# Calculation of surface energy, electron affinity and ionisation energy for films with (111) faces

Listed below are the surface energy, electron affinity and ionisation energy of 7 films with (111) faces. All values were calculated at the PBE level, with GPAW 26.7.0 used throughout.

| crystal | crystal structure | film | surface energy (J/m²) | electron affinity (eV) | ionisation energy (eV) |
|---|---|---|---|---|---|
| Cs2PbCl6(111) | Fm-3m | 18.8 Å | 0.05 | 5.441 | 7.0 |
| Ag2O(111) | Pn-3m | 5.6 Å | 0.49 | 4.723 | 5.4 |
| AlCu3(111) | Cu3Au type | 4.3 Å | 1.23 | 4.679 | 4.7 |
| YB6(111) | Pm-3m | 4.7 Å | 1.51 | 4.405 | 4.5 |
| Mg2Pb(111) | antifluorite | 4.0 Å | 0.46 | 3.544 | 3.6 |
| Mg2Sn(111) | antifluorite | 11.8 Å | 0.44 | 3.245 | 3.4 |
| Li2S(111) | antifluorite | 16.5 Å | 0.33 | 1.050 | 4.6 |

- Among the crystals listed, the ionisation energy is highest for Cs2PbCl6(111), at 7.0 eV, and lowest for Mg2Sn(111), at 3.4 eV.
- A tendency is observed for the electron affinity to be larger where the ionisation energy is higher.
- Not every pair fits. For Li2S(111) the ionisation energy is 4.6 eV and the electron affinity is 1.050 eV. For Mg2Pb(111) they are 3.6 eV and 3.544 eV. The electron affinity of Li2S(111) is smaller, although its ionisation energy is higher.